# Table of defect formation energy and maximum shift of a host atom for point defects in crystals that contain silicon

The table below lists the defect formation energy and maximum shift of a host atom of 7 point defects in crystals that contain silicon, calculated with optB88-vdW in CP2K.

```
crystal    crystal structure                                       defect  defect formation energy (eV)  max. shift of a host atom (Å)
Ni2Si                   Pnma   Ni vacancy (site 1 of 2), cell of 23 atoms                          0.43                           0.08
Si3Ge3N8                  P3            Li interstitial, cell of 29 atoms                          0.46                           0.20
Hf2SiSnO8              I-4m2   Hf vacancy (8-fold site), cell of 23 atoms                         18.36                           0.36
SiGe4                   C2/m   Ge vacancy (site 4 of 4), cell of 29 atoms                          2.25                           0.37
Si3Ge4Sn                Pmm2   Si vacancy (site 2 of 2), cell of 31 atoms                          2.09                           0.43
SiGe11                    Cm  Ge vacancy (site 3 of 11), cell of 23 atoms                          2.45                           0.47
Si11C                     Pm             H interstitial, cell of 25 atoms                         -0.13                           0.75
```

The largest maximum shift of a host atom belongs to the H interstitial in Si11C (0.75 Å), the smallest to the Ni vacancy in Ni2Si (0.08 Å). For the crystals listed, the maximum shift of a host atom varies without any clear dependence on the defect formation energy.

Defect energies here are for neutral defects, with atoms exchanged with the pure elements.